# Mean nearest-neighbour distance and surface energy for a set of films that contain tellurium

The table below lists mean nearest-neighbour distance and surface energy for 7 films that contain tellurium. All values were calculated at the MACE-MPA-0 level with MACE.

| crystal | crystal structure | film | mean nearest-neighbour distance (Å) | surface energy (J/m²) |
|---|---|---|---|---|
| TeO3(11-20) | R-3c | 7.6 Å | 1.9057 | 0.9 |
| MgCdTe2(11-20) | R3m | 7.0 Å | 2.7857 | 0.2 |
| ScTe(11-20) | NiAs type | 18.2 Å | 2.9106 | 0.7 |
| Cd5Te4Se(100) | I-4m2 | 6.8 Å | 2.7708 | 0.2 |
| CdPbTe2(11-20) | R-3m | 6.6 Å | 2.9799 | 0.3 |
| MnCdTe2(10-10) | P-3m1 | 3.7 Å | 2.8634 | 0.3 |
| IrTe2(010) | C2/m | 4.0 Å | 2.5442 | 0.6 |

No clear dependence of the surface energy on the mean nearest-neighbour distance can be read from the table. The mean surface energy is 0.2 J/m² over the 4 crystals that contain cadmium and 0.7 J/m² over all other entries.